What follows is a table of 10 point defects in crystals that contain boron together with their gap between filled and empty levels, defect formation energy, maximum shift of a host atom and outward shift of the neighbours. The values are not measured but calculated, using PBEsol as implemented in VASP.

```
crystal    crystal structure                                                                 defect  gap between filled and empty levels (eV)  defect formation energy (eV)  max. shift of a host atom (Å)  mean outward shift of neighbours (Å)
Sr2BBrN2                R-3m                                           Sr vacancy, cell of 23 atoms                                     0.361                           6.6                          0.458                                 0.456
GaInB2N4                 I-4                       In-on-B antisite (site 2 of 2), cell of 32 atoms                                     2.179                           5.5                          0.424                                 0.409
Al2GaBP3N               Amm2                                           Ga vacancy, cell of 31 atoms                                     0.000                           3.0                          0.518                                 0.278
Al2B3N5                  R3m                              B vacancy (site 3 of 3), cell of 39 atoms                                     0.000                           7.0                          0.244                                 0.212
GaBAsP                   R3m  P vacancy, −1.2% biaxial strain in the (0001) plane, cell of 27 atoms                                     0.000                           1.8                          0.447                                 0.167
BSb              zinc blende                                           Sb vacancy, cell of 31 atoms                                     0.000                           6.2                          0.131                                 0.131
B3SbAs2                 P3m1                      Sb-on-As antisite (site 1 of 2), cell of 24 atoms                                     0.605                           0.9                          0.151                                 0.113
B6AsP5                    Cm                       As-on-P antisite (site 5 of 5), cell of 36 atoms                                     1.026                           0.9                          0.079                                 0.075
AlBN2                   P3m1                                     N-on-Al antisite, cell of 36 atoms                                     1.866                           6.2                          0.269                                -0.095
LiSiBO4                  I-4                                     B-on-Si antisite, cell of 35 atoms                                     0.000                           4.1                          0.158                                -0.153
```

As far as this set of crystals is concerned, the defect formation energy gives no clear indication of the gap between filled and empty levels.

Only neutral defects are treated, and each energy is for atoms exchanged with the pure elements.